The table lists distance to the site's neighbours and change in volume per atom for 8 point defects in crystals that contain aluminium. All values were calculated with MACE-MPA-0 in MACE 0.3.16.

```
crystal     crystal structure                                                               defect  mean distance to neighbours (Å)  change in volume (%)
Nb2AlC               P6_3/mmc                                                             12.5% Sn                             3.03                   1.0
AlIn2N3                  P3m1                                                             8.33% Ge                             2.48                   5.1
Al3Ga4As7                 R3m                                           Cd-doped, cell of 42 atoms                             2.64                   1.5
AlGaIn4P6                P3m1                                           Se-doped, cell of 36 atoms                             2.64                   0.9
AlP                  wurtzite                                           Pb-doped, cell of 36 atoms                             2.64                   1.9
ZrAl3                  I4/mmm                                                               25% Hf                             2.89                  -0.5
Al4Ni3Cu                 R-3m                                                             6.25% Ga                             2.68                   0.2
AlGa2InSb4               Pmm2  Hg-doped, −1.6% biaxial strain in the (001) plane, cell of 32 atoms                             2.79                   0.9
```

- Compare the two ends. AlIn2N3 with 8.33% Ge shows the largest change in volume per atom, 5.1 %. ZrAl3 with 25% Hf shows the smallest change in volume per atom, -0.5 %.
- Crystals with a larger distance to the site's neighbours mostly have a smaller change in volume per atom. The trend is not strict.
- Not every crystal fits. Nb2AlC with 12.5% Sn has a larger distance to the site's neighbours than Al4Ni3Cu with 6.25% Ga (3.03 Å against 2.68 Å), but a larger change in volume per atom (1.0 % against 0.2 %).
- A mean change in volume per atom of 2.3 % holds for the 3 crystals that contain indium. The remaining crystals average 0.8 %.